Calculated effective hole mass and minimum direct gap for crystals of three elements

Calculations with PBE in FLEUR were carried out for 19 crystals of three elements, and the resulting effective hole mass and minimum direct gap are collected in the table. Prior to these calculations, the geometries were relaxed using another method, r2SCAN. No calculation is needed for the mean atomic mass, which is fixed by the formula of each crystal.

\begin{tabular}{lrrr}
\hline
crystal & hole mass (mₑ) & minimum direct gap (eV) & mean atomic mass (u) \\
\hline
CuRhO2 (R-3m) & 2.101 & 1.020 & 50 \\
YNbO4 (P-4m2) & 1.428 & 2.124 & 41 \\
K3NaH4 (Pmmm) & 1.306 & 2.984 & 18 \\
KAgBr2 (P-3m1) & 1.114 & 2.366 & 77 \\
LaYO3 (R-3c) & 0.958 & 4.317 & 55 \\
RbKH2 (P4/mmm) & 0.949 & 2.843 & 32 \\
BaAg2S2 (I4/mmm) & 0.937 & 1.030 & 83 \\
LiAuCl2 (R-3m) & 0.936 & 1.479 & 69 \\
CdPbSe2 (P-4m2) & 0.683 & 1.149 & 119 \\
ZrSO (half-Heusler) & 0.565 & 1.582 & 46 \\
PbTiO3 (cubic perovskite) & 0.436 & 1.633 & 61 \\
Sc2InN3 (P-3m1) & 0.409 & 2.099 & 41 \\
ZrSiC2 (P3m1) & 0.377 & 0.888 & 36 \\
TiSiC2 (P3m1) & 0.376 & 1.056 & 25 \\
BeHgS2 (R3m) & 0.348 & 0.853 & 68 \\
MgHgS2 (R3m) & 0.301 & 0.781 & 72 \\
RbAgSe (half-Heusler) & 0.283 & 0.426 & 91 \\
InTlS2 (R-3m) & 0.266 & 1.157 & 96 \\
TlBiS2 (R-3m) & 0.225 & 0.485 & 119 \\
\hline
\end{tabular}

On the whole, effective hole mass increases along with minimum direct gap: where the minimum direct gap is larger, the effective hole mass is usually larger too. A counterexample is given by Sc2InN3 and CuRhO2. Although Sc2InN3 has the larger minimum direct gap (2.099 eV against 1.020 eV), a smaller effective hole mass is obtained for it (0.409 mₑ against 2.101 mₑ). The largest effective hole mass in the table is found for CuRhO2 (2.101 mₑ), and the smallest effective hole mass for TlBiS2 (0.225 mₑ). The 5 crystals that contain oxygen have a mean effective hole mass of 1.098 mₑ. For the remaining crystals it is 0.608 mₑ. A pair with nearly identical minimum direct gap is YNbO4 and Sc2InN3, at 2.124 eV and 2.099 eV. Their values of effective hole mass, 1.428 mₑ and 0.409 mₑ, are quite different.